**Computed formation energy, mean nearest-neighbour distance and minimum optical phonon frequency of crystals with the antifluorite structure**

This table covers 11 crystals with the antifluorite structure. The columns give formation energy, mean nearest-neighbour distance and minimum optical phonon frequency, calculated with PBEsol using GPAW.

| crystal | formation energy (eV/atom) | mean nearest-neighbour distance (Å) | min. optical phonon at Γ (cm⁻¹) |
|---|---|---|---|
| Ta2Ni | 0.35 | 2.55 | 160.48 |
| Zn2Sn | 0.16 | 2.73 | 110.52 |
| Hf2Co | -0.08 | 2.65 | 159.73 |
| Rb2Se | -1.06 | 3.44 | 78.18 |
| Al2Cu | -0.18 | 2.48 | 264.88 |
| In2Pb | 0.14 | 3.13 | 81.86 |
| Zn2Si | 0.11 | 2.52 | 137.67 |
| In2Cu | -0.05 | 2.71 | 124.44 |
| Ga2Au | -0.28 | 2.65 | 147.77 |
| Ti2Ni | 0.06 | 2.50 | 230.15 |
| V2Co | 0.37 | 2.38 | 223.65 |

Al2Cu has the highest minimum optical phonon frequency in the table, at 264.88 cm⁻¹. Rb2Se has the lowest, at 78.18 cm⁻¹. The mean nearest-neighbour distance and the minimum optical phonon frequency tend to move in opposite directions.

Hf2Co and Zn2Si go against the tendency. The mean nearest-neighbour distance is larger for Hf2Co, at 2.65 Å against 2.52 Å. Its minimum optical phonon frequency is still higher, at 159.73 cm⁻¹ against 137.67 cm⁻¹. A similar mean nearest-neighbour distance does not mean a similar minimum optical phonon frequency. Al2Cu and Zn2Si have 2.48 Å and 2.52 Å, but 264.88 cm⁻¹ and 137.67 cm⁻¹.